The table below lists the net spin moment per atom and volume per atom of 9 crystals of space group C2 that contain oxygen, calculated at the PBE+U level with VASP 6.6.1.

```
crystal,net moment per atom (μB),volume per atom (Å³)
Li2Mn3GaO6,0.4,10.1
Na7Mn5O12,0.8,11.1
Mn2Cu3PdO6,0.6,11.8
La8CoNi3O17,0.2,13.3
Ba3V4O9,0.5,13.6
Ba3Co2Si4O14,0.3,13.8
Rb2VMo3O12,0.1,15.5
Ba6Y2Cr4O15,0.0,16.2
Sr4Cr6WO16,0.0,17.9
```

There is a general tendency for the net spin moment per atom to be smaller where the volume per atom is larger. Compare Mn2Cu3PdO6 with Li2Mn3GaO6: volume per atom 11.8 Å³ against 10.1 Å³, net spin moment per atom 0.6 μB against 0.4 μB. Here the larger volume per atom comes with a larger net spin moment per atom, contrary to the tendency. Averaged over the 3 crystals that contain manganese, the volume per atom is 11.0 Å³. For the others the mean is 15.1 Å³.